**Results for crystals of space group Fd-3m: bulk modulus, minimum optical phonon frequency and transverse speed of sound**

We calculate the bulk modulus, minimum optical phonon frequency and transverse speed of sound of 9 crystals of space group Fd-3m with PBEsol, using the unnamed code, and collect the results in the table below.

```
crystal   bulk modulus (GPa)  min. optical phonon at Γ (cm⁻¹)  transverse speed of sound (km/s)
NaIn                    26.1                             98.6                               1.7
LiGa                    47.9                            174.2                               2.7
Sr2NF                   61.8                             97.3                               2.8
Hf2Sb2O7               163.2                           -215.7                               3.1
Sn2Sb2O7               168.2                           -207.9                               3.3
Lu2Zr2O7               178.6                             14.1                               3.5
Ti2Sb2O7               183.4                           -203.9                               3.7
La2Mn2O7               188.5                             22.7                               3.8
Si2Sb2O7               221.9                           -168.4                               4.0
```

Si2Sb2O7 gives the highest transverse speed of sound, 4.0 km/s. At the other end, NaIn gives 1.7 km/s. Every crystal holds the same place in the ranking by transverse speed of sound as in the ranking by bulk modulus. The 6 crystals that contain oxygen have a mean transverse speed of sound of 3.6 km/s, and the others have one of 2.4 km/s. In this table, a negative frequency stands for an imaginary one. An imaginary frequency shows that the structure is not stable in this form.